## Selected crystals that contain caesium and their calculated electronic permittivity and band gap

The following table presents the electronic permittivity and band gap of 14 crystals that contain caesium, as calculated with PBE using Quantum ESPRESSO. The atomic positions and cell shapes were taken from earlier relaxations carried out with PBEsol.

| crystal | structure | electronic relative permittivity | band gap (eV) |
|---|---|---|---|
| CsKH2F4 | I422 | 2.0 | 6.6 |
| Cs2BrCl | Heusler | 3.0 | 5.0 |
| Cs2BrF | Heusler | 2.8 | 5.0 |
| Cs2IBr | Heusler | 3.3 | 4.3 |
| Cs3I2Br | I4/mmm | 2.8 | 4.0 |
| Cs2AlAgF6 | Fm-3m | 2.6 | 3.5 |
| Cs2TeCl6 | Fm-3m | 3.3 | 2.6 |
| CsRb3H4 | Pm-3m | 2.9 | 2.4 |
| CsH | rock salt | 3.2 | 2.3 |
| CsRbH2 | P4/mmm | 3.0 | 2.1 |
| CsCdCl3 | cubic perovskite | 3.5 | 1.8 |
| Cs3RbH4 | Pm-3m | 3.1 | 1.8 |
| Cs2AgSbCl6 | Fm-3m | 4.7 | 1.2 |
| CsKAgSbCl6 | F-43m | 4.6 | 1.2 |

- A higher electronic permittivity is, for the most part, accompanied by a smaller band gap.
- A counterexample is provided by Cs2IBr and CsRb3H4. With an electronic permittivity of 3.3, Cs2IBr exceeds the 2.9 of CsRb3H4 in this respect, yet its band gap is larger: 4.3 eV, as opposed to 2.4 eV for CsRb3H4.
- A further exception is found for Cs2BrCl and Cs2AlAgF6: Cs2BrCl has the higher electronic permittivity of the two (3.0 against 2.6), yet its band gap of 5.0 eV is larger than that of Cs2AlAgF6 (3.5 eV).
- The values of the electronic permittivity span the interval between 2.0, found for CsKH2F4, and 4.7, found for Cs2AgSbCl6.
- Among the crystals in the table, 3 contain silver. Their mean electronic permittivity is 4.0, compared with 3.0 for the remainder.

Band gaps calculated with PBE are generally smaller than measured values.